### Table of electron affinity and band gap for films with (010) faces that contain oxygen

The values of electron affinity and band gap in this table are calculated, not measured. They come from r2SCAN runs in the unnamed plane-wave code for 20 films with (010) faces that contain oxygen.

\begin{tabular}{lrrrr}
\hline
crystal & crystal structure & film & electron affinity (eV) & band gap (eV) \\
\hline
Ag2O3(010) & Fdd2 & 6.5 Å & 6.55 & 0.27 \\
CuWO4(010) & P2/c & 16.6 Å & 7.29 & 0.38 \\
PbO2(010) & – & 15 Å, O at the surface & 7.21 & 0.38 \\
Ba3IrO6(010) & – & 12 Å, O at the surface & 3.42 & 0.46 \\
Ta2O5(010) & Pmmn & 13.1 Å & 4.32 & 1.55 \\
Ga2O3(010) & Pbcn & 5.0 Å & 4.97 & 1.80 \\
ZrTi3O8(010) & Cmmm & 9.8 Å & 5.46 & 1.90 \\
TaVO5(010) & P2\_1/m & 7.5 Å & 4.95 & 2.01 \\
SnSiO4(010) & Cmmm & 6.4 Å & 5.47 & 2.37 \\
ZrO2(010) & P2\_1/c & 10.5 Å & 1.24 & 2.49 \\
HfSiO4(010) & Cmmm & 6.5 Å & 4.92 & 2.66 \\
Na2HfZnO4(010) & C2/m & 6.3 Å & 2.30 & 2.84 \\
TiZnO3(010) & Pna2\_1 & 10.2 Å & 3.93 & 3.01 \\
Mg4ZnO5(010) & Immm & 4.2 Å & 1.93 & 3.23 \\
PbSO3(010) & P2\_1/m & 5.3 Å & 2.60 & 3.79 \\
TiO2(010) & Pbca & 4.6 Å & 4.61 & 3.81 \\
ScTaO4(010) & C2/c & 16.2 Å & 2.87 & 4.07 \\
HfO2(010) & Pnma & 9.9 Å & 3.35 & 4.31 \\
LaTaO4(010) & P2/c & 17.0 Å & 2.63 & 4.40 \\
SiO2(010) & Pna2\_1 & 14.2 Å & 3.76 & 4.51 \\
\hline
\end{tabular}

- A larger electron affinity usually goes with a smaller band gap here. This is a tendency, not a strict rule.
- SiO2(010) has a larger electron affinity than ZrO2(010), at 3.76 eV against 1.24 eV. Yet its band gap is larger, at 4.51 eV against 2.49 eV.
- One more exception comes from SnSiO4(010) and Ba3IrO6(010). Although the electron affinity of SnSiO4(010) is larger at 5.47 eV, compared with 3.42 eV for Ba3IrO6(010), the band gap of SnSiO4(010) is larger at 2.37 eV, compared with 0.46 eV for Ba3IrO6(010).
- The electron affinity ranges from 1.24 eV for ZrO2(010) to 7.29 eV for CuWO4(010).